## Results for films that contain silicon: work function and density of states near the Fermi level

This table collects 8 films that contain silicon. Their work function and density of states near the Fermi level were calculated with GPAW at the LDA level. The geometries going into these calculations come from a prior relaxation with PBEsol.

| crystal | crystal structure | film | work function (eV) | DOS within 0.2 eV of the Fermi level (states/eV per atom) |
|---|---|---|---|---|
| CoNi2PtSi8(100) | – | 8 Å, Pt at the surface | 5.0 | 0.150 |
| Pt2Si(101) | I4/mmm | 9.8 Å | 5.3 | 0.288 |
| Si3Ge3PbC(010) | Cm | 11.5 Å | 4.5 | 0.294 |
| NiSiGe(110) | half-Heusler | 9.8 Å | 5.0 | 0.339 |
| PdPtSi(100) | I-4m2 | 10.1 Å | 5.3 | 0.350 |
| VCo2Si3(111) | – | 12 Å, V at the surface | 3.7 | 0.451 |
| LiZrSiAs(100) | P4/nmm | 7.3 Å | 4.2 | 0.484 |
| BeCo2Si(110) | Heusler | 7.5 Å | 5.4 | 0.663 |

For these crystals, density of states near the Fermi level and work function vary largely independently of each other. If you split the table, the 3 crystals that contain platinum come to a mean density of states near the Fermi level of 0.263 states/eV per atom, compared with 0.446 states/eV per atom for the rest. Among the crystals in the table, BeCo2Si(110) has the highest density of states near the Fermi level at 0.663 states/eV per atom, and CoNi2PtSi8(100) has the lowest at 0.150 states/eV per atom.